For each of 10 sheets that contain selenium, the following table gives the ionisation energy and band gap as calculated with r2SCAN in GPAW 26.7.0. The geometries used here come from an earlier relaxation with PBE+D3(BJ).

| crystal | form | ionisation energy (eV) | band gap (eV) |
|---|---|---|---|
| GaSe | turned 180°, Se over a hollow | 5.711 | 1.95 |
| MoSeS | 2 layers | 4.682 | 0.95 |
| Sb2Te2Se | 3 layers | 4.664 | 0.36 |
| MoSe2 | turned 180°, Se over Mo | 5.261 | 1.23 |
| Ga2SeS | 2 layers | 5.865 | 2.18 |
| InSe | 3 layers | 5.754 | 1.17 |
| PtSe2 | parallel, Se over a deeper Se | 5.043 | 0.36 |
| WSe2 | 2 layers | 5.127 | 1.43 |
| Hf2TiSe6 | single layer | 5.574 | 0.32 |
| Al2SeS | single layer | 6.304 | 2.40 |

Moving to entries with a larger band gap, one usually finds that the ionisation energy is higher as well. One deviation concerns MoSeS and Hf2TiSe6, where the band gap is larger for MoSeS (0.95 eV, compared with 0.32 eV for Hf2TiSe6) but the ionisation energy of MoSeS (4.682 eV) is lower than that of Hf2TiSe6 (5.574 eV). The lowest ionisation energy is found for Sb2Te2Se (4.664 eV), the highest ionisation energy for Al2SeS (6.304 eV).